Below are the maximum atomic spin moment and density of states near the Fermi level of 12 crystals of space group P3m1. These were computed, not measured. We used LDA as run in VASP 6.6.1. We did not relax the structures here. That had been done earlier with PBEsol.

```
crystal,max. spin moment of an atom (μB),DOS within 0.2 eV of the Fermi level (states/eV per atom)
Mn2CuSe2S,3.79,0.5
Mn2PdSe2S,3.73,0.5
Mn2FeSe2S,3.56,0.8
TiNbCrN3,2.04,0.5
ZrTiCrN3,1.85,0.4
ZrHfVSe6,1.67,0.6
CoRh,1.62,1.4
CoNiCu2,1.54,0.7
Hf3V2,0.92,1.4
Co3NiSiPb,0.36,1.3
Co3NiSiGe,0.17,0.9
Co3NiSiSn,0.00,1.0
```

Mn2CuSe2S had the largest maximum atomic spin moment in the table, 3.79 μB. Co3NiSiSn had the smallest, 0.00 μB. A higher density of states near the Fermi level generally went with a smaller maximum atomic spin moment. This was a tendency, not a strict rule.

CoRh went against this. Its density of states near the Fermi level was higher than that of Co3NiSiGe (1.4 states/eV per atom against 0.9 states/eV per atom). Yet its maximum atomic spin moment was larger: 1.62 μB against 0.17 μB. Among the crystals that contain sulfur, 3 in all, the maximum atomic spin moment averaged 3.69 μB. The remaining crystals averaged 1.13 μB. Consider Co3NiSiGe 0.17 μB, Co3NiSiSn 0.00 μB, Co3NiSiPb 0.36 μB. Only one element changed, moving down a group. The maximum atomic spin moment rose at some steps and fell at others.